This table gives calculated values of the ionisation energy, electron affinity and band gap for 16 single layers. The calculations used rSCAN and were carried out in GPAW 26.7.0. The crystal structures used in these calculations had previously been relaxed with PBE.

| crystal | ionisation energy (eV) | electron affinity (eV) | band gap (eV) |
|---|---|---|---|
| CaCdCl4 | 8.515 | 3.880 | 4.635 |
| MgCdCl4 | 8.417 | 3.648 | 4.769 |
| CrCl3 | 7.486 | 5.020 | 2.466 |
| HfSnS4 | 7.005 | 6.351 | 0.655 |
| TiSnS4 | 6.792 | 6.482 | 0.310 |
| GaInSe2 | 6.143 | 4.299 | 1.844 |
| Ga3TeSeS | 5.997 | 3.937 | 2.060 |
| Ga3TeS2 | 5.987 | 3.937 | 2.050 |
| Bi2Te3 | 5.721 | 4.525 | 1.195 |
| Bi3SbTe6 | 5.532 | 4.469 | 1.062 |
| Sb2Se3 | 5.432 | 4.473 | 0.959 |
| As2Se3 | 5.427 | 4.566 | 0.861 |
| NbIrS4 | 5.407 | 5.098 | 0.309 |
| CrMoGe2Te6 | 5.343 | 4.830 | 0.513 |
| Sb2Te3 | 5.231 | 4.373 | 0.858 |
| HfTeSe | 4.978 | 4.808 | 0.171 |

In general, the band gap tends to be smaller where the electron affinity is larger. CrCl3 and Sb2Te3 do not follow the tendency. The electron affinity is 5.020 eV for CrCl3 and 4.373 eV for Sb2Te3, so larger for CrCl3, while the band gap of CrCl3 (2.466 eV) is larger than that of Sb2Te3 (0.858 eV).